## Results for crystals that contain boron: longitudinal speed of sound, elastic constant C11 and minimum optical phonon frequency

For 9 crystals that contain boron, the table gives the longitudinal speed of sound, elastic constant C11 and minimum optical phonon frequency as calculated with PBEsol in VASP.

| crystal | longitudinal speed of sound (km/s) | C11 (GPa) | min. optical phonon at Γ (cm⁻¹) |
|---|---|---|---|
| Ga2BSb3 (P3m1) | 4.43 | 112 | 39.2 |
| Ca3BPO3 (P6_3/mmc) | 6.99 | 166 | 80.6 |
| AlInB2N4 (P3m1) | 8.00 | 283 | 99.3 |
| Al2BAs2P (I-4m2) | 6.74 | 171 | 102.7 |
| B5As2P3 (R3m) | 9.42 | 367 | 105.6 |
| Mg2Ni3B (R-3m) | 6.78 | 283 | 125.8 |
| ScRh3B (Pm-3m) | 6.37 | 434 | 133.5 |
| ScB2C2 (P4/mbm) | 10.20 | 576 | 185.6 |
| Mn2B (I4/mcm) | 8.75 | 572 | 242.6 |

The elastic constant C11 of ScB2C2, 576 GPa, is the highest in the table, and that of Ga2BSb3, 112 GPa, is the lowest. As a tendency, crystals whose elastic constant C11 is higher also have a higher minimum optical phonon frequency. The tendency does not hold for AlInB2N4 and Al2BAs2P: the elastic constant C11 of AlInB2N4 is higher (283 GPa against 171 GPa), but its minimum optical phonon frequency, 99.3 cm⁻¹, is lower than that of Al2BAs2P, 102.7 cm⁻¹.